## Current results on basal-plane product of resistivity and mean free path, volume per atom and basal-plane Drude plasma energy for crystals of two elements

I have now computed basal-plane product of resistivity and mean free path, volume per atom and basal-plane Drude plasma energy for 6 crystals of two elements with PBE, running VASP, and the results are collected in the following table.

```
crystal,basal-plane product of resistivity and mean free path (×10⁻¹⁶ Ω m²),volume per atom (Å³),basal-plane Drude plasma energy (eV)
Cu2Pt3 (P-3m1),8.5,15.3,4.96
RhBi (NiAs type),8.5,21.6,6.37
BeNi (CsCl type),6.9,8.9,6.38
NiTc (P4/nmm),4.1,12.7,7.32
AgSn3 (P-6m2),8.9,25.3,7.98
CuBi (NiAs type),8.7,22.0,8.14
```

I see a general tendency for a larger volume per atom to go with a larger basal-plane product of resistivity and mean free path. The trend fails for NiTc and BeNi. NiTc leads in volume per atom, 12.7 Å³ to 8.9 Å³, and yet its basal-plane product of resistivity and mean free path of 4.1 ×10⁻¹⁶ Ω m² is smaller than the 6.9 ×10⁻¹⁶ Ω m² of BeNi. AgSn3 comes out with the largest volume per atom in the table, 25.3 Å³, while the smallest volume per atom, 8.9 Å³, belongs to BeNi.